**Maximum gap near the Fermi level, distance to the site's neighbours and change in volume per atom for a set of indium-doped crystals**

The table below gives the calculated maximum gap near the Fermi level, distance to the site's neighbours and change in volume per atom of 10 indium-doped crystals, obtained with LDA in VASP.

| crystal | crystal structure | defect | max. gap near the Fermi level (eV) | mean distance to neighbours (Å) | change in volume (%) |
|---|---|---|---|---|---|
| MgZnSi2O6 | R3 | In-doped, cell of 40 atoms | 4.093 | 2.095 | 3.66 |
| Mg3Zn2O5 | C2/m | In-doped, cell of 30 atoms | 2.333 | 2.195 | 4.23 |
| ScAl2Ga3N6 | P3m1 | In-doped, cell of 36 atoms | 2.287 | 2.114 | 1.81 |
| Si2GeN4 | R3m | In-doped, cell of 28 atoms | 1.566 | 2.098 | 4.64 |
| GaAlP2 | Cm | In-doped, cell of 32 atoms | 1.415 | 2.486 | 1.49 |
| Al2AsP | P3m1 | In-doped, cell of 36 atoms | 0.995 | 2.564 | 1.11 |
| Ga5As4P | I-4 | In-doped, cell of 30 atoms | 0.687 | 2.570 | 1.46 |
| BaCdAsF | P4/nmm | In-doped, cell of 32 atoms | 0.456 | 2.953 | 0.76 |
| HfNiSn | half-Heusler | In-doped, cell of 24 atoms | 0.380 | 2.614 | 0.32 |
| Cd6TeSe5 | R3 | In-doped, cell of 24 atoms | 0.240 | 2.728 | 1.27 |

Of these crystals, In-doped Si2GeN4 has the largest change in volume per atom, at 4.64 %, whilst In-doped HfNiSn has the smallest change in volume per atom, at 0.32 %. The change in volume per atom generally runs against the distance to the site's neighbours: where one is larger, the other is usually smaller. One exception is In-doped Mg3Zn2O5, whose distance to the site's neighbours of 2.195 Å is larger than the 2.095 Å of In-doped MgZnSi2O6, whilst its change in volume per atom, 4.23 %, is larger than 3.66 %. In-doped MgZnSi2O6 and In-doped ScAl2Ga3N6 have nearly the same distance to the site's neighbours (2.095 Å and 2.114 Å) but clearly different changes in volume per atom (3.66 % and 1.81 %). The mean change in volume per atom is 1.11 % for the 3 crystals that contain arsenic and 2.49 % for the others.